In this section we look at 19 crystals that contain nickel, whose density and mean nearest-neighbour distance were calculated with PBEsol in Quantum ESPRESSO and are given in the table below. We should add that the mean atomic mass does not come from the calculations, since it is fixed by the chemical formula alone.

| crystal | mean atomic mass (u) | density (g/cm³) | mean nearest-neighbour distance (Å) |
|---|---|---|---|
| CoNiSi4 (R-3m) | 38.33 | 5.03 | 2.28 |
| RbNiF3 (cubic perovskite) | 40.23 | 5.08 | 2.18 |
| NbAl2Ni (I-4m2) | 51.39 | 5.93 | 2.67 |
| Al2GaNi2 (P3m1) | 48.21 | 5.96 | 2.41 |
| BaSrNiAsO6 (F-43m) | 45.46 | 6.52 | 2.07 |
| HfTiNi2O6 (R3) | 43.97 | 7.02 | 1.96 |
| Sr2NiWO6 (P4/mcc) | 51.38 | 7.12 | 2.06 |
| Ti2NiMo (P4/mmm) | 62.59 | 7.31 | 2.64 |
| Ni2Si (P6_3/mmc) | 48.49 | 7.58 | 2.31 |
| YNi4B (P6/mmm) | 55.75 | 7.73 | 2.23 |
| NbAl2Ni9 (P4/mmm) | 56.26 | 8.34 | 2.49 |
| Ni4SiSn3 (Pm) | 77.37 | 8.45 | 2.42 |
| Ti2NiPtGe2 (P-4m2) | 82.46 | 8.59 | 2.46 |
| CdNi3C (Pm-3m) | 60.10 | 9.04 | 2.06 |
| Ni5Ru3Si2Ge2 (P3m1) | 66.51 | 9.29 | 2.40 |
| NiCuRu (Imm2) | 74.44 | 10.51 | 2.52 |
| MnCo3Ni3Pt (P-4m2) | 75.36 | 11.17 | 2.49 |
| FeCo3Ni3Pt (P-4m2) | 75.48 | 11.24 | 2.47 |
| FeNi3Pt4 (P-4m2) | 126.53 | 16.18 | 2.57 |

The density ranges from 5.03 g/cm³ for CoNiSi4 up to 16.18 g/cm³ for FeNi3Pt4. The table suggests that the density generally follows the mean atomic mass: crystals whose mean atomic mass is higher mostly have a density that is higher too. The tendency does not hold for NbAl2Ni and HfTiNi2O6. With a higher mean atomic mass (51.39 u against 43.97 u), NbAl2Ni still has a lower density (5.93 g/cm³ against 7.02 g/cm³). Density is the mean atomic mass over the volume per atom, so the heavier atoms of NbAl2Ni are outweighed by the space they fill. Each takes up 14.39 Å³, against 10.40 Å³ in HfTiNi2O6, and this is why NbAl2Ni is the less dense crystal. For the 4 crystals that contain platinum, the mean density is 11.79 g/cm³, and for all the others it is 7.39 g/cm³.